# A table of net spin moment per atom and density of states near the Fermi level for crystals that contain nitrogen

In this example we consider 8 crystals that contain nitrogen. For each of them the net spin moment per atom and density of states near the Fermi level were calculated at the RPBE level using SIESTA 5.4.2, and the results are collected in the following table. It should be mentioned that the crystal structures were taken from an earlier relaxation with PBEsol.

| crystal | structure | net moment per atom (μB) | DOS within 0.2 eV of the Fermi level (states/eV per atom) |
|---|---|---|---|
| MnSnBiN | P3m1 | 0.999 | 0.5 |
| HfVN2F2 | Pm | 0.167 | 0.4 |
| CrN | rock salt | 1.201 | 1.1 |
| MnSnAsN | P3m1 | 0.708 | 0.3 |
| ScInCo6N2 | P4/mmm | 0.566 | 0.6 |
| Zr2CrN | P6_3/mmc | 0.527 | 0.6 |
| Zr2VN | P6_3/mmc | 0.370 | 0.9 |
| MnSnPN | P3m1 | 0.532 | 0.5 |

Knowing the net spin moment per atom of a crystal in this table does not allow a reliable guess at its density of states near the Fermi level. The net spin moment per atom ranges from 0.167 μB for HfVN2F2 to 1.201 μB for CrN.